12 crystals of space group P2/m. Columns: mean nearest-neighbour distance, density of states near the Fermi level and formation energy. Values calculated with LDA, run in the unnamed code.

```json
[
  {"crystal": "TiTaAl2", "mean nearest-neighbour distance (Å)": 2.7853, "DOS within 0.2 eV of the Fermi level (states/eV per atom)": 0.9, "formation energy (eV/atom)": -0.13},
  {"crystal": "TiTaRu2", "mean nearest-neighbour distance (Å)": 2.6021, "DOS within 0.2 eV of the Fermi level (states/eV per atom)": 0.9, "formation energy (eV/atom)": -0.15},
  {"crystal": "AgMo3", "mean nearest-neighbour distance (Å)": 2.6185, "DOS within 0.2 eV of the Fermi level (states/eV per atom)": 0.8, "formation energy (eV/atom)": 0.35},
  {"crystal": "AgW3", "mean nearest-neighbour distance (Å)": 2.6495, "DOS within 0.2 eV of the Fermi level (states/eV per atom)": 0.6, "formation energy (eV/atom)": 0.44},
  {"crystal": "GePb3", "mean nearest-neighbour distance (Å)": 2.9521, "DOS within 0.2 eV of the Fermi level (states/eV per atom)": 0.5, "formation energy (eV/atom)": 0.11},
  {"crystal": "CoPdTe4", "mean nearest-neighbour distance (Å)": 2.5322, "DOS within 0.2 eV of the Fermi level (states/eV per atom)": 0.4, "formation energy (eV/atom)": -0.32},
  {"crystal": "TaSnS4", "mean nearest-neighbour distance (Å)": 2.4636, "DOS within 0.2 eV of the Fermi level (states/eV per atom)": 0.4, "formation energy (eV/atom)": -0.80},
  {"crystal": "Al5Ag", "mean nearest-neighbour distance (Å)": 2.7841, "DOS within 0.2 eV of the Fermi level (states/eV per atom)": 0.4, "formation energy (eV/atom)": -0.02},
  {"crystal": "Cu3Pt", "mean nearest-neighbour distance (Å)": 2.4794, "DOS within 0.2 eV of the Fermi level (states/eV per atom)": 0.4, "formation energy (eV/atom)": -0.08},
  {"crystal": "MnRhP4", "mean nearest-neighbour distance (Å)": 2.2323, "DOS within 0.2 eV of the Fermi level (states/eV per atom)": 0.3, "formation energy (eV/atom)": -0.70},
  {"crystal": "LiAg2", "mean nearest-neighbour distance (Å)": 2.6683, "DOS within 0.2 eV of the Fermi level (states/eV per atom)": 0.2, "formation energy (eV/atom)": -0.16},
  {"crystal": "GeSeS", "mean nearest-neighbour distance (Å)": 2.4502, "DOS within 0.2 eV of the Fermi level (states/eV per atom)": 0.2, "formation energy (eV/atom)": -0.24}
]
```

AgW3 has the highest formation energy in the table, 0.44 eV/atom. TaSnS4 has the lowest, -0.80 eV/atom. Where the mean nearest-neighbour distance is larger, the formation energy is mostly higher too. Exception: TiTaAl2 has the larger mean nearest-neighbour distance (2.7853 Å vs 2.6185 Å for AgMo3), but its formation energy is lower (-0.13 eV/atom vs 0.35 eV/atom). Mean formation energy: 0.15 eV/atom for the 4 crystals that contain silver, -0.29 eV/atom for the others. The mean nearest-neighbour distance of TaSnS4 (2.4636 Å) is close to that of GeSeS (2.4502 Å), but their formation energy values are -0.80 eV/atom and -0.24 eV/atom.